### Density and volume per atom in a set of crystals of space group I4/mmm that contain oxygen

We used MACE with MACE-MPA-0 to calculate the density and volume per atom of 15 crystals of space group I4/mmm that contain oxygen. The table shows what came out. Only the mean atomic mass is not a calculated result here. It follows from the formula alone.

| crystal | density (g/cm³) | volume per atom (Å³) | mean atomic mass (u) |
|---|---|---|---|
| Fe2O3 | 3.506 | 15.127 | 31.94 |
| Li2MgNb2O7 | 3.816 | 12.183 | 28.00 |
| Li2Nb2ZnO7 | 4.223 | 12.354 | 31.42 |
| Sr3Ti2O7 | 4.903 | 13.280 | 39.22 |
| Sr3Zr2O7 | 4.990 | 15.455 | 46.44 |
| InO | 5.707 | 19.031 | 65.41 |
| Ba2SrCaNb4O12 | 5.805 | 13.815 | 48.30 |
| La2Mn2Se2O3 | 5.853 | 18.713 | 65.96 |
| Sr3Hf2O7 | 6.767 | 14.965 | 60.99 |
| ZnIn2O4 | 6.788 | 12.546 | 51.29 |
| Cd2SiO4 | 6.926 | 10.854 | 45.27 |
| SrCaHf4Sn2O12 | 7.371 | 14.318 | 63.55 |
| Gd2TeO2 | 7.876 | 19.991 | 94.82 |
| Ba2SrHf4SnO12 | 7.918 | 14.544 | 69.35 |
| HfSn2O6 | 8.601 | 10.981 | 56.88 |

Crystals with a higher density mostly also have a higher mean atomic mass. Cd2SiO4 and InO depart from this pattern. The density is higher for Cd2SiO4 (6.926 g/cm³) than for InO (5.707 g/cm³), yet the mean atomic mass of Cd2SiO4, at 45.27 u, is lower than the 65.41 u found for InO. Density is the mean atomic mass over the volume per atom. For InO the atoms are heavier than for Cd2SiO4, but they also take up more room (19.031 Å³ against 10.854 Å³), and this is why InO ends up less dense. HfSn2O6 and La2Mn2Se2O3 also break the pattern: HfSn2O6 has the higher density (8.601 g/cm³ against 5.853 g/cm³), yet its mean atomic mass of 56.88 u is lower than the 65.96 u of La2Mn2Se2O3. La2Mn2Se2O3 is less dense than HfSn2O6 because its volume per atom of 18.713 Å³ is larger than the 10.981 Å³ of HfSn2O6. The bigger volume more than cancels out the heavier atoms. The density ranges from 3.506 g/cm³ for Fe2O3 up to 8.601 g/cm³ for HfSn2O6. Whether all of these crystals can be made is not something these calculations answer, and a few exist only on paper.